### Volume per atom and band gap of crystals that contain iodine from calculation

I ran PBEsol calculations in Quantum ESPRESSO for 8 crystals that contain iodine, and the table gives the volume per atom and band gap that came out of them.

```
crystal	volume per atom (Å³)	band gap (eV)
Cs4IBr3 (Im-3m)	40.223	4.135
RbK5I6 (C2/m)	43.568	3.862
KI (CsCl type)	37.439	3.317
MgScS2I (I-4m2)	26.201	2.033
Cu2HgI4 (I-42m)	31.597	0.558
La5Sn3I (P6_3/mcm)	31.259	0.000
KScI2N2 (P4/mbm)	29.655	0.000
AlTlPt4P3I3 (P3m1)	21.428	0.000
```

A larger band gap usually goes with a larger volume per atom here. Compare MgScS2I with La5Sn3I. Although MgScS2I has the larger band gap, 2.033 eV against 0.000 eV, its volume per atom of 26.201 Å³ is smaller than that of La5Sn3I, 31.259 Å³.